## Table of lattice parameter a and minimum optical phonon frequency for crystals of space group P6_3mc that contain selenium

Below are 6 crystals of space group P6_3mc that contain selenium, each with its lattice parameter a and minimum optical phonon frequency as calculated with PBEsol in GPAW.

```
crystal	a (Å)	min. optical phonon at Γ (cm⁻¹)
Zn2SeS	3.88	44.07
MgZnSe2	4.08	33.61
Mg2SeS	4.10	42.05
ZnHgSe2	4.15	21.61
Cd2SeS	4.20	27.92
Hg2SeS	4.26	18.49
```

The lattice parameter a ranges from 3.88 Å for Zn2SeS up to 4.26 Å for Hg2SeS. Crystals with a larger lattice parameter a mostly have a lower minimum optical phonon frequency. Compare Mg2SeS and MgZnSe2. The lattice parameter a of Mg2SeS is larger, 4.10 Å against 4.08 Å, but its minimum optical phonon frequency is higher: 42.05 cm⁻¹ against 33.61 cm⁻¹. Down one group of the periodic table: Zn2SeS 3.88 Å, Cd2SeS 4.20 Å, Hg2SeS 4.26 Å. The lattice parameter a goes up at each step. Averaged over the 3 crystals that contain zinc, the lattice parameter a is 4.04 Å. Over the remaining ones it is 4.19 Å.